This table holds calculated maximum zone-centre phonon frequency without LO shift and refractive index for 10 crystals that contain oxygen. The calculations used r2SCAN+D3(BJ)-ATM and were run in the unnamed code.

```
crystal            max. phonon at Γ, no LO shift (cm⁻¹)  long-wavelength refractive index
GeO2 (I-42d)                                     933.90                              1.63
LiO (P6_3/mmc)                                   841.93                              1.70
BaO2 (I4/mmm)                                    911.04                              1.83
MgGeO3 (Cmcm)                                    760.49                              1.91
Sr2HfSiO6 (Fm-3m)                                870.29                              1.98
CdGeO3 (R-3)                                     709.20                              2.04
ThO2 (fluorite)                                  453.69                              2.12
AlCuO2 (P6_3/mmc)                                868.60                              2.30
HfTiO4 (I4_1md)                                  818.74                              2.36
Ca4Bi2O (I4/mmm)                                 327.63                              2.95
```

For GeO2 the maximum zone-centre phonon frequency without LO shift is 933.90 cm⁻¹, the highest value here. For Ca4Bi2O it is 327.63 cm⁻¹, the lowest value. Where the maximum zone-centre phonon frequency without LO shift is higher, the refractive index is mostly lower. AlCuO2 and MgGeO3 go against this tendency. AlCuO2 has the higher maximum zone-centre phonon frequency without LO shift of the two (868.60 cm⁻¹ against 760.49 cm⁻¹). Yet its refractive index is higher: 2.30 against 1.91.